We calculated the mean nearest-neighbour distances of 17 crystals of space group Pmn2_1 with PBE, using SIESTA, and collected the results in the table. The mean atomic mass column needs no calculation of the crystal. The formula fixes it.

| crystal | mean nearest-neighbour distance (Å) | mean atomic mass (u) |
|---|---|---|
| PtIrSi2 | 2.4202 | 110.87 |
| PdPtSi2 | 2.4570 | 89.42 |
| PdIrSi2 | 2.4145 | 88.70 |
| CoAuSi2 | 2.3643 | 78.02 |
| TiIrSi2 | 2.4883 | 74.06 |
| GaAlAs2 | 2.4941 | 61.64 |
| GaInP2 | 2.4443 | 61.62 |
| CoAgSi2 | 2.3647 | 55.74 |
| HfTiO4 | 1.9001 | 48.39 |
| CoCuSi2 | 2.3020 | 44.66 |
| TiWO5 | 1.8169 | 44.53 |
| ZrMoO5 | 1.8994 | 38.17 |
| TiV2WO10 | 1.7525 | 35.26 |
| SnSiO4 | 1.8856 | 35.13 |
| YHO2 | 1.4814 | 30.48 |
| GaHO2 | 1.3918 | 25.68 |
| AlHO2 | 1.3675 | 15.00 |

Crystals with a larger mean nearest-neighbour distance mostly have a higher mean atomic mass as well. An exception is GaAlAs2: its mean nearest-neighbour distance is larger than that of PtIrSi2 (2.4941 Å against 2.4202 Å), yet its mean atomic mass is lower (61.64 u against 110.87 u). A similar mean nearest-neighbour distance does not mean a similar mean atomic mass. PtIrSi2 and GaInP2 have a mean nearest-neighbour distance of 2.4202 Å and 2.4443 Å, but a mean atomic mass of 110.87 u and 61.62 u.